Crystals of space group C222: maximum zone-centre phonon frequency without LO shift and formation energy

The maximum zone-centre phonon frequency without LO shift and formation energy given here for 10 crystals of space group C222 are computed values. They come from PET-MAD-S 1.6 calculations carried out with UPET 0.3.1.

```
crystal      max. phonon at Γ, no LO shift (cm⁻¹)  formation energy (eV/atom)
In5Pb3                                     125.19                        0.02
Ta2MoSi6                                   414.63                       -0.43
V2H                                       1479.41                       -0.18
AuHgSn8                                    130.04                        0.13
Ti2SiGe                                    367.64                       -0.23
SiGePb2                                    209.12                        0.47
Ge2BiSb3Te8                                152.38                        0.00
HfTi2VSi8                                  421.85                       -0.48
Zr2HfGeS8                                  425.61                       -1.26
Ca2YTaF12                                  647.71                       -4.02
```

- The formation energy of SiGePb2 is the highest in this set, at 0.47 eV/atom. At the other end, Ca2YTaF12 has a formation energy of -4.02 eV/atom.
- The formation energy generally decreases with increasing maximum zone-centre phonon frequency without LO shift. This holds for most, though not necessarily all, of the crystals.
- Compare V2H with HfTi2VSi8. The maximum zone-centre phonon frequency without LO shift is 1479.41 cm⁻¹ for V2H and 421.85 cm⁻¹ for HfTi2VSi8. The formation energy, however, is -0.18 eV/atom for V2H and -0.48 eV/atom for HfTi2VSi8, so that of V2H is higher.
- The tendency also fails for SiGePb2 compared with In5Pb3. The maximum zone-centre phonon frequency without LO shift is 209.12 cm⁻¹ for SiGePb2 and 125.19 cm⁻¹ for In5Pb3, so SiGePb2 has the higher maximum zone-centre phonon frequency without LO shift. The formation energy is 0.47 eV/atom for SiGePb2 and 0.02 eV/atom for In5Pb3, so that of SiGePb2 is higher.